## Calculated density of states near the Fermi level and Fermi velocity of crystals that contain tin

The table below lists the density of states near the Fermi level and Fermi velocity of 8 crystals that contain tin, as calculated with PBEsol in Elk. No calculation is involved in the mean atomic mass, which is determined by the formula.

```
crystal      structure  mean atomic mass (u)  DOS within 0.2 eV of the Fermi level (states/eV per atom)  mean Fermi velocity (×10⁵ m/s)
Si2Sn     antifluorite                  58.3                                                       0.60                          10.868
AuSn              R-3m                 157.8                                                       0.41                          13.514
MgCuSn    half-Heusler                  68.9                                                       0.34                          10.062
CuAgPdSn         F-43m                  99.1                                                       0.33                          10.206
CuSn         NiAs type                  91.1                                                       0.31                          11.313
Ag2AuSn        Heusler                 132.9                                                       0.28                          11.071
MgZnSn    half-Heusler                  69.5                                                       0.24                           9.054
TiSnN2            R-3m                  48.6                                                       0.18                           2.877
```

In general, the Fermi velocity is higher where the mean atomic mass is higher. This does not hold for MgZnSn compared with Si2Sn. With a higher mean atomic mass, 69.5 u versus 58.3 u, MgZnSn nonetheless has a lower Fermi velocity, 9.054 ×10⁵ m/s versus 10.868 ×10⁵ m/s. The Fermi velocities range from 2.877 ×10⁵ m/s for TiSnN2 to 13.514 ×10⁵ m/s for AuSn.